### Computed values of band gap and elastic constant C33 for crystals that contain zinc

The table below lists the band gap and elastic constant C33 of 16 crystals that contain zinc, as I calculated them with PBEsol in GPAW.

| crystal | structure | band gap (eV) | C33 (GPa) |
|---|---|---|---|
| Zn2Cd | P6/mmm | 0.00 | 73.3 |
| Zn2AlAgS4 | I-42m | 1.80 | 99.7 |
| Zn3Te2S | I-4m2 | 1.04 | 77.9 |
| K4ZnAs2 | R-3m | 0.78 | 42.0 |
| BaSrZnAs2 | P3m1 | 0.00 | 42.8 |
| RbZnBr3 | P6_3/mmc | 3.04 | 43.3 |
| ZrZn2Ga | P4/mmm | 0.00 | 190.5 |
| Ca2ZnP2 | I4/mmm | 0.24 | 114.4 |
| Mg2ZnCdTe4 | P-4m2 | 1.47 | 54.3 |
| Zn3TeSeS | P3m1 | 0.38 | 117.4 |
| ZnSiO3 | R3c | 3.69 | 382.2 |
| LiZn2 | P6/mmm | 0.00 | 112.6 |
| ZnGaInTe4 | I-4 | 0.96 | 46.7 |
| MgZn2Se3 | P3m1 | 1.46 | 104.1 |
| YZnAgP2 | P3m1 | 0.29 | 156.6 |
| ZnSiN2 | R-3m | 2.22 | 502.0 |

I see no clear relation between the elastic constant C33 and the band gap in this table. No crystal here has an elastic constant C33 above that of ZnSiN2 (502.0 GPa) or below that of K4ZnAs2 (42.0 GPa).